Using LDA in SIESTA, we obtained the band gaps of 11 crystals of space group P2_1/c. The table shows them. We used structures relaxed with PBEsol. The mean atomic mass follows directly from the composition. It is not computed.

```
crystal,mean atomic mass (u),band gap (eV)
HfMoO4,56.4,0.000
HfNbO4,55.9,0.000
HfO2,70.2,3.825
OsSbS,114.7,1.172
RuSbTe,116.8,0.692
Al9Rh2,40.8,0.000
Pd7Se2,100.3,0.000
TiSe2O6,33.5,2.414
ZnGeN2,41.5,1.789
HfTaO4,70.6,0.000
HfZn2SnO6,52.4,2.453
```

Compare HfO2 and HfTaO4. Their mean atomic masses, 70.2 u and 70.6 u, are almost equal. Their band gaps, 3.825 eV and 0.000 eV, are clearly different. In this table, mean atomic mass and band gap show no clear relation.